For 6 crystals of space group R3m, the elastic constant C44 and lattice thermal conductivity at 300 K were calculated with PBEsol using Quantum ESPRESSO 7.5. The results are collected in the following table.

```
crystal   C44 (GPa)  lattice thermal conductivity at 300 K (W/(m K))
ScInN2           35                                               59
GeSiC2          109                                              182
MgAlInO4         69                                               23
KNbO3            36                                                8
MgZnO2           36                                               41
ZrGeC2           11                                               66
```

Within this set, the elastic constant C44 shows no evident dependence on the lattice thermal conductivity at 300 K. The highest elastic constant C44 in the table belongs to GeSiC2, at 109 GPa. The lowest belongs to ZrGeC2, at 11 GPa.